The band gaps of 8 crystals that contain indium appear in the table that follows. They come from calculations with HSE03, carried out in the unnamed plane-wave code. The crystal structures had been relaxed beforehand with r2SCAN. The mean atomic mass listed here is fixed by the formula and is not part of the computed data.

```
crystal      structure  band gap (eV)  mean atomic mass (u)
Sc2GaInO6           R3           4.69                    37
Sc3In2N5          Immm           1.87                    43
AlInP2             R3m           1.77                    51
Sc4InBN6          P3m1           1.55                    32
YScInN3           I4mm           1.52                    48
Al2Ga3InSb6         Cm           0.58                    92
In2PN              R3m           0.00                    69
LaIn2             Imma           0.00                   123
```

- Crystals with a higher mean atomic mass tend, on the whole, to have a smaller band gap.
- Compare Sc3In2N5 with Sc4InBN6. The mean atomic mass of Sc3In2N5 is higher (43 u against 32 u), while its band gap is larger (1.87 eV against 1.55 eV).
- Averaged over the 4 crystals that contain scandium, the band gap comes to 2.41 eV, compared with 0.59 eV for the rest.